## Calculated volume per atom and formation energy of crystals of four elements

The following 10 crystals of four elements are listed with their volume per atom and formation energy, as calculated with PBEsol in the program SIESTA. The mean atomic mass requires no calculation beyond the formula, so it is not a computed result.

```
crystal,structure,mean atomic mass (u),volume per atom (Å³),formation energy (eV/atom)
Hf2WSiO8,R3m,58.1,25.584,-2.5686
TaNb2Al7Cu2,Cm,56.9,15.215,-0.2212
Hf3Nb4C3N4,Cm,71.4,11.229,-1.3797
GaSbAsP,Pmm2,74.3,26.436,0.1543
K2NbAuO4,P-6m2,54.0,16.837,-1.6106
LiInAg6O4,R-3m,69.4,17.859,-0.3165
HfTiCo2Si2,P2_1/m,66.7,13.376,-0.9085
Ta3AgPtW3,Pmmm,174.7,16.393,0.0554
Al3GaIn2As6,C2,69.2,24.824,-0.3383
Ba4ScNbSe8,C2/m,94.2,29.715,-1.7608
```

Among these crystals, the volume per atom is largest for Ba4ScNbSe8 and smallest for Hf3Nb4C3N4, at 29.715 Å³ and 11.229 Å³ respectively. The volume per atom does not follow the mean atomic mass in any clear way for these crystals. Calculations of this kind do not show whether all of these crystals can be made, and some of them exist only on paper.